# Calculated distance to the site's neighbours and change in volume per atom for point defects in crystals that contain copper

This memo covers 12 point defects in crystals that contain copper. For each one the table gives distance to the site's neighbours and change in volume per atom, as calculated with SevenNet-l3i5 in SevenNet 0.13.0.

```
crystal      crystal structure                      defect  mean distance to neighbours (Å)  change in volume (%)
Cu2Sb                   P4/nmm  Fe-doped, cell of 24 atoms                             2.71                  -0.3
GaCuO2                P6_3/mmc   F-doped, cell of 32 atoms                             2.13                   1.1
CuAg2PSe4                  I-4  As-doped, cell of 40 atoms                             2.42                   0.9
Ta6NbCu2Ru5                 Pm  Mn-doped, cell of 28 atoms                             2.86                  -1.0
Cu3NF3                   Pm-3m  Si-doped, cell of 28 atoms                             2.26                   3.9
Cu2HgSiTe4               I-42m  Sb-doped, cell of 32 atoms                             2.62                  -0.1
CuInS2                   I-42d  Ta-doped, cell of 32 atoms                             2.37                   2.7
Al2Cu3Pt5                 C2/m                      20% Zn                             2.71                  -0.8
Cu                         fcc  Ta-doped, cell of 27 atoms                             2.60                   2.0
InCuPt2                 P4/mmm                    12.5% Sn                             2.82                   0.1
NiCuPd4Sn2                Pmmm                    6.25% Pt                             2.80                   0.0
CaCuO2                  P4/mmm  Cl-doped, cell of 32 atoms                             2.16                   4.3
```

Sorting by change in volume per atom mostly sorts by distance to the site's neighbours in reverse: crystals with a larger change in volume per atom generally show a smaller distance to the site's neighbours. InCuPt2 with 12.5% Sn goes against this: its change in volume per atom is larger than that of Fe-doped Cu2Sb (0.1 % against -0.3 %), yet its distance to the site's neighbours is larger (2.82 Å against 2.71 Å). Of all the crystals listed, Cl-doped CaCuO2 has the largest change in volume per atom (4.3 %) and Mn-doped Ta6NbCu2Ru5 the smallest (-1.0 %).